The table below gives the shear modulus, longitudinal speed of sound and formation energy of 12 crystals that contain strontium. All values were calculated with PBEsol in Quantum ESPRESSO.

```
crystal           structure  shear modulus (GPa)  longitudinal speed of sound (km/s)  formation energy (eV/atom)
SrGeO3     cubic perovskite               127.78                                7.47                       −2.34
SrZrO3     cubic perovskite                94.51                                7.37                       −3.35
SrCaRu4P4              Cmmm                74.90                                5.40                       −0.96
K2SrNb2O7            I4/mmm                56.71                                6.30                       −2.73
K2SrSb2O7            I4/mmm                53.75                                5.71                       −1.87
Sr6BiSbN2             Fm-3m                40.81                                4.39                       −0.99
SrF2               fluorite                34.66                                5.22                       −3.97
SrS               rock salt                34.65                                5.16                       −2.21
SrCa2Se3              P-3m1                32.49                                4.71                       −2.05
SrCd2Sb2              P-3m1                18.11                                3.28                       −0.50
Ba2SrHg3              P-3m1                16.34                                2.53                       −0.57
BaSrGe         half-Heusler                11.44                                3.09                       −0.48
```

Crystals with a higher formation energy mostly have a lower longitudinal speed of sound. The tendency does not hold for SrGeO3 and SrF2. With −2.34 eV/atom against −3.97 eV/atom, SrGeO3 has the higher formation energy, but with 7.47 km/s against 5.22 km/s, its longitudinal speed of sound is higher.

Of the crystals in the table, BaSrGe has the highest formation energy (−0.48 eV/atom) and SrF2 the lowest (−3.97 eV/atom). Averaged over the 4 crystals that contain oxygen, the formation energy is −2.57 eV/atom. The remaining crystals give a mean of −1.47 eV/atom.

Keep in mind that such calculations cannot tell us whether every one of these crystals can actually be made. Some are known only on paper.